### Table of ionisation energy, band gap and electron affinity for films that contain germanium

This section reports the ionisation energy, band gap and electron affinity of 6 films that contain germanium. The values were calculated with VASP, using SOGGA. These calculations start from structures relaxed with a different method, PBEsol.

```
crystal                                film  ionisation energy (eV)  band gap (eV)  electron affinity (eV)
HgGeS(11-20)         9 Å, Ge at the surface                   4.799           0.50                    4.30
Hg5Si2Ge3S5(11-20)   9 Å, Si at the surface                   5.110           0.50                    4.61
Hg5Ge3Sn2S5(11-20)   9 Å, Sn at the surface                   4.501           0.54                    3.96
Hg5Ge3Pb2S5(11-20)   9 Å, Pb at the surface                   4.080           0.56                    3.52
Zr2Ge4SeO11(10-11)  12 Å, Se at the surface                   6.027           2.27                    3.75
ZrGe2O6(10-11)       12 Å, O at the surface                   7.019           3.17                    3.85
```

When the crystals are compared in pairs, the one with the larger electron affinity usually has the smaller band gap. Compare ZrGe2O6(10-11) and Hg5Ge3Pb2S5(11-20): the electron affinity is larger for ZrGe2O6(10-11) (3.85 eV against 3.52 eV), whereas the band gap of ZrGe2O6(10-11) is larger (3.17 eV against 0.56 eV). This does not follow the tendency.